The table lists the density of states near the Fermi level, density, volume per atom and formation energy of 10 crystals that contain hydrogen, calculated with PBEsol in GPAW.

```json
[
  {"crystal": "GaInTe2H2 (Pmm2)", "DOS within 0.2 eV of the Fermi level (states/eV per atom)": 0.27, "density (g/cm³)": 6.508, "volume per atom (Å³)": 18.8, "formation energy (eV/atom)": 0.13},
  {"crystal": "MgInHC (P4/mmm)", "DOS within 0.2 eV of the Fermi level (states/eV per atom)": 0.12, "density (g/cm³)": 5.053, "volume per atom (Å³)": 12.5, "formation energy (eV/atom)": 0.52},
  {"crystal": "NbH (I4/mmm)", "DOS within 0.2 eV of the Fermi level (states/eV per atom)": 0.53, "density (g/cm³)": 7.970, "volume per atom (Å³)": 9.8, "formation energy (eV/atom)": -0.23},
  {"crystal": "TiNbH4 (R-3m)", "DOS within 0.2 eV of the Fermi level (states/eV per atom)": 0.38, "density (g/cm³)": 5.465, "volume per atom (Å³)": 7.3, "formation energy (eV/atom)": -0.47},
  {"crystal": "ZrCdH6 (R-3m)", "DOS within 0.2 eV of the Fermi level (states/eV per atom)": 0.16, "density (g/cm³)": 5.891, "volume per atom (Å³)": 7.4, "formation energy (eV/atom)": 0.00},
  {"crystal": "CsTlH2 (R-3m)", "DOS within 0.2 eV of the Fermi level (states/eV per atom)": 0.18, "density (g/cm³)": 6.602, "volume per atom (Å³)": 21.3, "formation energy (eV/atom)": 0.14},
  {"crystal": "BaGaCuH6 (F-43m)", "DOS within 0.2 eV of the Fermi level (states/eV per atom)": 0.12, "density (g/cm³)": 4.450, "volume per atom (Å³)": 11.5, "formation energy (eV/atom)": -0.10},
  {"crystal": "AlGePbH (P3m1)", "DOS within 0.2 eV of the Fermi level (states/eV per atom)": 0.12, "density (g/cm³)": 6.975, "volume per atom (Å³)": 18.3, "formation energy (eV/atom)": 0.15},
  {"crystal": "Ag2PtH4 (I4/mmm)", "DOS within 0.2 eV of the Fermi level (states/eV per atom)": 0.05, "density (g/cm³)": 9.411, "volume per atom (Å³)": 10.5, "formation energy (eV/atom)": 0.09},
  {"crystal": "MgSnH3 (Cmcm)", "DOS within 0.2 eV of the Fermi level (states/eV per atom)": 0.18, "density (g/cm³)": 4.034, "volume per atom (Å³)": 12.0, "formation energy (eV/atom)": 0.24}
]
```

As a rule, though not always, a higher formation energy comes with a larger volume per atom. The tendency does not hold for MgInHC and CsTlH2. Although MgInHC has a higher formation energy (0.52 eV/atom, against 0.14 eV/atom for CsTlH2), its volume per atom of 12.5 Å³ is smaller than the 21.3 Å³ of CsTlH2. Of the crystals listed, MgInHC has the highest formation energy (0.52 eV/atom) and TiNbH4 the lowest (-0.47 eV/atom).